Runs in SevenNet 0.13.0 with SevenNet-l3i5+D3(BJ) gave the density and volume per atom of the 12 crystals of space group P1 listed in the table. The mean atomic mass was added from the formula and did not come from the calculations.

```
crystal         density (g/cm³)  mean atomic mass (u)  volume per atom (Å³)
Bi4Sb4Te10SeS             7.144                 135.5                 31.49
Bi2Sb2Te5S                7.055                 133.2                 31.34
Zn4Si2GeSnN8              5.646                  38.8                 11.42
Al4GaIn3N8                5.319                  39.6                 12.37
Ga2TeSe2                  5.266                  85.0                 26.80
SbAsP2                    5.128                  64.7                 20.94
ZnCu2SnSeS3               4.962                  60.8                 20.34
GaAlAs2                   4.462                  61.6                 22.94
TaNbAl2N4O2               4.207                  41.6                 16.41
Mg3ZnSi2Ge2O12            4.133                  26.6                 10.68
AlGaIn2P4                 4.102                  56.3                 22.78
ZrTi2Si3O12               2.683                  25.7                 15.93
```

A larger volume per atom tended to go with a higher mean atomic mass in this table. Against this tendency, the mean atomic mass of ZrTi2Si3O12 (25.7 u) was lower than that of Zn4Si2GeSnN8 (38.8 u), even though ZrTi2Si3O12 had the larger volume per atom (15.93 Å³ against 11.42 Å³). Mean volume per atom: 29.88 Å³ for the 3 crystals that contain tellurium, 17.09 Å³ for the others. The largest volume per atom in the table was found for Bi4Sb4Te10SeS, at 31.49 Å³. The smallest volume per atom was that of Mg3ZnSi2Ge2O12, at 10.68 Å³.